**Table of crystals that contain beryllium with their band gaps**

Below you'll find band gaps for 6 crystals that contain beryllium. These are calculated values (revPBE+D3(BJ), run in GPAW). The crystal structures were relaxed beforehand with a different method, PBE. The mean atomic mass is taken from the formula, not from any of the calculations.

```
crystal  structure  band gap (eV)  mean atomic mass (u)
BeO       wurtzite          7.401                    13
BeS       wurtzite          4.956                    21
BeSe      wurtzite          4.191                    44
Be3BiP        Pmm2          0.000                    53
Be3BiSb       Pmm2          0.000                    72
Be3BiN        Pmmm          0.000                    50
```

The mean atomic mass and the band gap tend to move in opposite directions here. Where the mean atomic mass is higher, the band gap is usually smaller. The mean band gap is 0.000 eV among the 3 crystals that contain bismuth and 5.516 eV among the remaining ones. Keep in mind that revPBE+D3(BJ) tends to give band gaps smaller than the measured values.